Computed electron affinity, minimum direct gap and ionisation energy for a set of single layers

The table below lists the electron affinity, minimum direct gap and ionisation energy of 7 single layers, all calculated with r2SCAN+D3(BJ) in GPAW. Before these calculations, the structures had been relaxed with another method, PBEsol.

| crystal | electron affinity (eV) | minimum direct gap (eV) | ionisation energy (eV) |
|---|---|---|---|
| Sb2Se3 | 4.75 | 1.02 | 5.539 |
| GaInSeS | 4.26 | 1.87 | 6.138 |
| AgBr | 4.39 | 2.26 | 6.655 |
| AgCl | 4.78 | 2.33 | 7.112 |
| AgI | 3.29 | 2.55 | 5.838 |
| PbO | 2.22 | 2.82 | 4.975 |
| SnO | 2.84 | 3.17 | 5.696 |

The minimum direct gap is largest for SnO (3.17 eV) and smallest for Sb2Se3 (1.02 eV). Crystals with a larger minimum direct gap tend to have a smaller electron affinity, although the trend is not strict. One exception is worth pointing out: AgCl has a larger minimum direct gap than GaInSeS (2.33 eV against 1.87 eV), but its electron affinity is larger, 4.78 eV compared with 4.26 eV.